Calculated values of defect formation energy and outward shift of the neighbours for 7 indium vacancies are collected in the table. All calculations used PBE and were run in the unnamed plane-wave code.

```
crystal	crystal structure	defect	defect formation energy (eV)	mean outward shift of neighbours (Å)
In2AsN	R3m	In vacancy (3-fold site), −2% biaxial strain in the (0001) plane, cell of 27 atoms	1.929	0.422
GaIn2As3	Cm	In vacancy (site 3 of 4), cell of 35 atoms	2.949	-0.307
GaInAsN	R3m	In vacancy, cell of 27 atoms	3.100	0.398
ZnIn2Se4	I-4	In vacancy (site 2 of 2), −1% biaxial strain in the (001) plane, cell of 34 atoms	3.184	-0.645
GaInS3	R3c	In vacancy, cell of 29 atoms	4.840	-0.077
Al3InO6	R3	In vacancy, cell of 39 atoms	7.272	0.083
LiInSnO4	Pmc2_1	In vacancy, cell of 27 atoms	8.374	0.204
```

Knowing the outward shift of the neighbours of a crystal in this set says little about its defect formation energy. Among these crystals, the defect formation energy is highest for the In vacancy in LiInSnO4 (8.374 eV) and lowest for the In vacancy in In2AsN (1.929 eV). Averaged over the 3 crystals that contain arsenic, the defect formation energy is 2.659 eV, against 5.918 eV for the rest.

The defects are neutral, and their energies refer to atoms exchanged with the pure elements.